# Density, volume per atom and net spin moment per atom of crystals of space group C2/m

The table lists the density, volume per atom and net spin moment per atom of 7 crystals of space group C2/m. The values were calculated with r2SCAN in the unnamed plane-wave code. The mean atomic mass is not a calculated result. It follows from the chemical formula.

```
crystal,mean atomic mass (u),density (g/cm³),volume per atom (Å³),net moment per atom (μB)
VO2,27.65,4.079,11.255,0.333
V2Mn2O7,29.43,3.944,12.391,0.909
ZrTi2VN4,36.74,6.014,10.145,0.185
CrAgO2,47.97,6.698,11.892,0.000
Sr4MnPdO6,50.65,5.658,14.866,0.328
CoPd,82.68,10.454,13.133,1.182
CoRu5Sn6,106.38,9.101,19.410,0.387
```

The density and the mean atomic mass tend to rise together. A higher density usually goes with a higher mean atomic mass. The tendency does not hold for VO2 and V2Mn2O7. The density of VO2 is higher: 4.079 g/cm³ against 3.944 g/cm³. But its mean atomic mass is lower: 27.65 u against 29.43 u. Although its atoms are heavier, V2Mn2O7 is less dense than VO2. Its atoms take up more room, 12.391 Å³ per atom against 11.255 Å³. Since density is mean atomic mass over volume per atom, this explains the difference. The density of CoPd is 10.454 g/cm³. This is the highest value in the table. The density of V2Mn2O7 is the lowest, at 3.944 g/cm³.